We calculate the mean nearest-neighbour distance and density of 19 crystals of space group P-3m1 with PBE+D3(BJ), running Quantum ESPRESSO 7.5, and collect the results in this table. The calculations do not produce the mean atomic mass. We compute it from the formula.

| crystal | mean nearest-neighbour distance (Å) | mean atomic mass (u) | density (g/cm³) |
|---|---|---|---|
| MgH2O2 | 1.203 | 11.7 | 2.4 |
| ZnH2O2 | 1.212 | 19.9 | 4.1 |
| AlB2P3 | 2.007 | 23.6 | 2.6 |
| Al2GePbO6 | 1.906 | 43.0 | 6.0 |
| Ga2CdSnO6 | 1.972 | 46.7 | 6.3 |
| Al2SnPbO6 | 1.943 | 47.6 | 6.4 |
| CaAl2Ge2 | 2.627 | 47.9 | 3.8 |
| Cd2As2O5 | 2.225 | 50.5 | 6.4 |
| Li2Ag4S3 | 2.537 | 60.2 | 5.8 |
| Ga2SeS | 2.408 | 62.6 | 4.5 |
| Cd2Au2O5 | 2.257 | 77.6 | 9.9 |
| LiInI4 | 2.978 | 104.9 | 5.4 |
| InCuI4 | 2.931 | 114.3 | 6.0 |
| In2Te3 | 2.944 | 122.5 | 6.7 |
| SbTe | 3.022 | 124.7 | 6.7 |
| InAuI4 | 3.008 | 136.6 | 6.8 |
| Bi3TeSe2 | 2.970 | 152.1 | 8.3 |
| Bi3Te2S | 2.991 | 152.4 | 8.1 |
| BiTe | 3.100 | 168.3 | 8.3 |

The mean nearest-neighbour distance and the mean atomic mass tend to rise together: a larger mean nearest-neighbour distance usually comes with a higher mean atomic mass. Compare CaAl2Ge2 with Cd2Au2O5: CaAl2Ge2 has a larger mean nearest-neighbour distance (2.627 Å against 2.257 Å), and still its mean atomic mass is lower (47.9 u against 77.6 u). AlB2P3 also breaks the tendency: its mean nearest-neighbour distance of 2.007 Å is larger than the 1.943 Å of Al2SnPbO6, yet its mean atomic mass of 23.6 u is lower than the 47.6 u of Al2SnPbO6. The mean nearest-neighbour distance ranges from 1.203 Å for MgH2O2 to 3.100 Å for BiTe.